### Calculated density, mean nearest-neighbour distance and formation energy of crystals that contain carbon

Using VASP with r2SCAN, the density, mean nearest-neighbour distance and formation energy were calculated for 7 crystals that contain carbon, and the results are gathered in the table. Only the mean atomic mass is not computed here. It is fixed by the formula of each crystal.

| crystal | density (g/cm³) | mean atomic mass (u) | mean nearest-neighbour distance (Å) | formation energy (eV/atom) |
|---|---|---|---|---|
| Si4GeC5 (I-4m2) | 3.8 | 24.50 | 1.90 | -0.215 |
| Si5Ge3C4 (Pm) | 4.1 | 33.86 | 1.93 | 0.573 |
| Si3GeSnC3 (Pmm2) | 4.6 | 38.95 | 1.98 | 0.209 |
| Zr3Hf2CN4 (R-3m) | 9.6 | 69.87 | 2.29 | -1.855 |
| Hf3Ta3C4 (P3m1) | 13.2 | 112.64 | 2.20 | -0.664 |
| TaWMoC2 (R3m) | 13.4 | 96.95 | 2.14 | -0.157 |
| Ta5CN4 (R-3m) | 14.9 | 97.28 | 2.19 | -0.940 |

- In this set the formation energy and the mean nearest-neighbour distance pull in opposite directions: where the formation energy is higher, the mean nearest-neighbour distance is mostly smaller.
- Not every crystal follows this pattern. Compare Si3GeSnC3 and Si4GeC5, whose formation energy values are 0.209 eV/atom and -0.215 eV/atom, respectively. Although the formation energy of Si3GeSnC3 is higher, its mean nearest-neighbour distance (1.98 Å) is larger than that of Si4GeC5 (1.90 Å).
- The 3 crystals that contain germanium have a mean formation energy of 0.189 eV/atom, compared with -0.904 eV/atom for the rest.

As with any such study, the calculations do not show which of these crystals can be made, and some of them have only ever existed on paper.